Calculated mean nearest-neighbour distance and transverse speed of sound of crystals that contain tin

This entry covers 15 crystals that contain tin. Their mean nearest-neighbour distance and transverse speed of sound were calculated with MACE-MPA-0, using MACE. The mean atomic mass is not a calculated result. It follows from the formula.

```
crystal     structure  mean atomic mass (u)  mean nearest-neighbour distance (Å)  transverse speed of sound (km/s)
Ba2Sn3           Immm                 126.2                               3.2760                              1.50
Ag3Pd3Sn2       P-6m2                 110.0                               2.8938                              1.62
In3Pd8Sn        P-6m2                 109.5                               2.7130                              1.52
Ba3SnO          Pm-3m                 109.3                               2.9743                              2.10
Ni2PdSn4           P1                  99.8                               2.6562                              2.13
MnCoSn2          P2/m                  87.8                               2.6338                              2.69
HfSnS4           Imma                  70.9                               2.5701                              2.20
Sr2SnPbO6       Fm-3m                  59.7                               2.2463                              2.41
Hf2GeSnO8        Cmm2                  56.4                               1.9937                              3.51
Si5Ge2Sn2C         Cm                  53.5                               2.2534                              2.73
ZrHfSn2O8       P-4m2                  52.9                               2.0778                              2.29
MgZnSn2O6          Cm                  42.3                               2.0131                              2.30
Si10GeSn           Pm                  39.3                               2.3912                              3.78
CaTi2SnO6        Amm2                  35.1                               1.9615                              3.20
SiGe2SnO8        Imm2                  35.0                               1.8675                              4.57
```

Of all entries, SiGe2SnO8 shows the highest transverse speed of sound (4.57 km/s). The lowest transverse speed of sound belongs to Ba2Sn3 (1.50 km/s). The transverse speed of sound tends to fall as the mean atomic mass rises. Some crystals do not follow this.

MnCoSn2 has a higher mean atomic mass than ZrHfSn2O8, at 87.8 u against 52.9 u. Yet its transverse speed of sound is higher, at 2.69 km/s against 2.29 km/s. One more exception comes from Hf2GeSnO8 and MgZnSn2O6. Although the mean atomic mass of Hf2GeSnO8 is higher at 56.4 u, compared with 42.3 u for MgZnSn2O6, the transverse speed of sound of Hf2GeSnO8 is higher at 3.51 km/s, compared with 2.30 km/s for MgZnSn2O6. Averaged over the 4 crystals that contain germanium, the transverse speed of sound is 3.65 km/s. Averaged over all others, it is 2.18 km/s. CaTi2SnO6 and SiGe2SnO8 match closely in mean atomic mass (35.1 u, 35.0 u). Their transverse speed of sound values of 3.20 km/s and 4.57 km/s do not.